Crystals that contain tin: volume per atom and band gap

This entry covers 20 crystals that contain tin. Their volume per atom and band gap were calculated with MS2, using GPAW. The mean atomic mass is given for reference. It follows from the formula alone.

```
crystal           structure  volume per atom (Å³)  mean atomic mass (u)  band gap (eV)
Si5Ge3Sn4                Cm                 26.63                  69.4          0.343
HfPt2Sn             Heusler                 17.63                 171.8          0.000
HfAu2Sn             Heusler                 19.26                 172.8          0.000
SrSnO3     cubic perovskite                 13.39                  50.9          1.880
SiGe2SnO8               P-1                  9.66                  35.0          2.222
ZrNiSn         half-Heusler                 18.70                  89.5          0.510
SnAs              rock salt                 23.14                  96.8          0.000
SnSb              rock salt                 27.84                 120.2          0.000
Si3Ge4Sn               Amm2                 22.98                  61.7          0.383
Sn3Te2Se              P-3m1                 29.36                 115.1          0.000
Si5Sn                  P3m1                 22.22                  43.2          0.365
ScPd2Sn             Heusler                 17.28                  94.1          0.000
Sn2C           antifluorite                 20.36                  83.1          0.000
SnC             zinc blende                 15.96                  65.4          0.789
SnF2               fluorite                 16.20                  52.2          3.163
InSn              CsCl type                 25.49                 116.8          0.000
HfSnO4                P-4m2                 11.20                  60.2          2.202
Mg2Sn          antifluorite                 25.76                  55.8          0.000
CuSn2              fluorite                 21.53                 100.3          0.000
SnTe              rock salt                 30.81                 123.2          0.000
```

Sorting by volume per atom roughly sorts by band gap in the opposite direction. The match is not exact. Si3Ge4Sn has a larger volume per atom than ScPd2Sn, at 22.98 Å³ against 17.28 Å³. Yet its band gap is larger, at 0.383 eV against 0.000 eV. The largest volume per atom here is 30.81 Å³, for SnTe. The smallest is 9.66 Å³, for SiGe2SnO8. Split the table into the 3 crystals that contain oxygen and the rest. The mean volume per atom is 11.42 Å³ for the first group and 22.42 Å³ for the second. A similar volume per atom does not mean a similar band gap. SnC has 15.96 Å³ and 0.789 eV, while SnF2 has 16.20 Å³ and 3.163 eV.